Below are density, mean nearest-neighbour distance and formation energy for 14 crystals of space group Cmce. They come from calculations with r2SCAN, carried out in VASP 6.6.1. The mean atomic mass column comes from the formulas, not from the calculations.

| crystal | mean atomic mass (u) | density (g/cm³) | mean nearest-neighbour distance (Å) | formation energy (eV/atom) |
|---|---|---|---|---|
| SnBi | 163.84 | 9.1 | 3.16 | 0.156 |
| Ag3AuSn4 | 124.43 | 8.9 | 2.83 | 0.030 |
| Ag2Te | 114.45 | 8.0 | 2.89 | −0.054 |
| Ag2S | 82.60 | 7.3 | 2.58 | −0.064 |
| AlIn3P4 | 61.92 | 5.1 | 2.60 | −0.083 |
| Ag2Se | 98.24 | 7.9 | 2.71 | −0.091 |
| Hf2Ni3Si4 | 71.71 | 9.0 | 2.40 | −0.761 |
| SrVP2 | 50.13 | 3.5 | 2.44 | −0.843 |
| WBi2O6 | 77.53 | 9.5 | 2.05 | −1.839 |
| Ca2IrO4 | 48.05 | 6.3 | 2.08 | −2.222 |
| Ca2RhO4 | 35.29 | 4.7 | 2.07 | −2.278 |
| Ca2OsO4 | 47.77 | 6.2 | 2.08 | −2.289 |
| Ba4SO3 | 78.67 | 5.5 | 2.69 | −2.574 |
| Sr2SnO4 | 51.14 | 5.7 | 2.16 | −2.676 |

SnBi has the highest formation energy here, at 0.156 eV/atom, and Sr2SnO4 the lowest, at −2.676 eV/atom. On the whole, the mean atomic mass rises with the formation energy: where the formation energy is higher, the mean atomic mass is mostly higher too.

For SrVP2 and Ba4SO3 the order is different: SrVP2 has the higher formation energy (−0.843 eV/atom versus −2.574 eV/atom), while its mean atomic mass (50.13 u) is lower than that of Ba4SO3 (78.67 u). A further exception is Ca2RhO4 compared with Sr2SnO4. Although Ca2RhO4 has a higher formation energy (−2.278 eV/atom versus −2.676 eV/atom), its mean atomic mass of 35.29 u is lower than the 51.14 u found for Sr2SnO4. Taking the 6 crystals that contain oxygen separately, their mean formation energy comes to −2.313 eV/atom, while the others average −0.214 eV/atom.